Calculations with r2SCAN in VASP gave the minimum optical phonon frequency, lattice parameter b and band gap of the 8 crystals of space group Pmn2_1 listed here.

| crystal | min. optical phonon at Γ (cm⁻¹) | b (Å) | band gap (eV) |
|---|---|---|---|
| Mg2TeSe | 45 | 7.64 | 2.601 |
| AlInAsP | 67 | 8.16 | 1.763 |
| Ga2AsCl | 42 | 5.74 | 1.251 |
| GaInAsP | 65 | 8.18 | 0.943 |
| InBAsP | 62 | 7.63 | 0.492 |
| Ga2SbAs | 50 | 8.36 | 0.317 |
| RuSbAs | 100 | 6.46 | 0.175 |
| In2SbAs | 40 | 8.98 | 0.000 |

The calculated minimum optical phonon frequency was highest for RuSbAs (100 cm⁻¹) and lowest for In2SbAs (40 cm⁻¹). The lattice parameter b showed no clear dependence on minimum optical phonon frequency across the table.